The table lists the shear modulus, bulk modulus and Debye temperature of 11 crystals that contain boron. All values were calculated with PBE in VASP.

| crystal | shear modulus (GPa) | bulk modulus (GPa) | elastic Debye temperature (K) |
|---|---|---|---|
| B6As2PN3 (P31m) | 133.46 | 191.3 | 877.8 |
| MnIrB4 (Pmm2) | 151.04 | 285.9 | 650.9 |
| Nb2BP (P6_3/mmc) | 139.05 | 207.9 | 621.9 |
| B6Sb3As2P (P31m) | 102.52 | 114.7 | 570.4 |
| AlB3As4 (P-43m) | 81.46 | 105.4 | 546.8 |
| AlBAs2 (P-4m2) | 61.24 | 88.9 | 475.2 |
| AlBAs2 (P3m1) | 57.86 | 83.9 | 462.3 |
| Al2BAs3 (P3m1) | 46.85 | 76.2 | 417.5 |
| BaTiAlBO6 (R3) | 23.09 | 89.5 | 342.5 |
| AlBSb2 (R3m) | 39.77 | 61.9 | 327.5 |
| NaBSe2 (Amm2) | 7.97 | 21.5 | 181.9 |

The bulk modulus tends to follow the Debye temperature. When the Debye temperature is higher, the bulk modulus is mostly higher. An exception is AlBAs2 (P3m1). Its Debye temperature of 462.3 K is higher than the 342.5 K of BaTiAlBO6. Its bulk modulus of 83.9 GPa is lower than the 89.5 GPa of BaTiAlBO6. The 6 crystals that contain aluminium have a mean bulk modulus of 84.3 GPa. The others have a mean of 164.3 GPa. MnIrB4 has the highest bulk modulus in the table, 285.9 GPa. NaBSe2 has the lowest, 21.5 GPa. Not all of these crystals may be possible to make. The calculations do not settle this, and some exist only on paper.